Calculated minimum direct gaps of crystals of space group Fddd

Using PBEsol in GPAW, I worked out the minimum direct gaps for 8 crystals of space group Fddd, and these calculated values make up the table below. The geometries come from an earlier relaxation with PBE. The mean atomic mass in the table is not a calculated result, as it follows directly from the chemical formula.

```
crystal    minimum direct gap (eV)  mean atomic mass (u)
Rb2Pd3Te4                     0.61                111.18
InOF                          1.23                 49.94
Na2SeO4                       3.36                 26.99
Na2SO4                        4.96                 20.29
Na2TeO4                       2.34                 33.94
YHO                           2.39                 35.30
Na2PtO3                       1.49                 48.18
InHO                          2.11                 43.94
```

On the whole, crystals with a higher mean atomic mass have a smaller minimum direct gap, although the pattern is not perfect. One exception concerns YHO and Na2TeO4. The mean atomic mass is higher for YHO (35.30 u) than for Na2TeO4 (33.94 u), while the minimum direct gap of YHO, at 2.39 eV, is larger than that of Na2TeO4, at 2.34 eV. If the table is split into the 4 crystals that contain sodium and the remainder, the mean minimum direct gap is 3.04 eV for the first group and 1.58 eV for the second.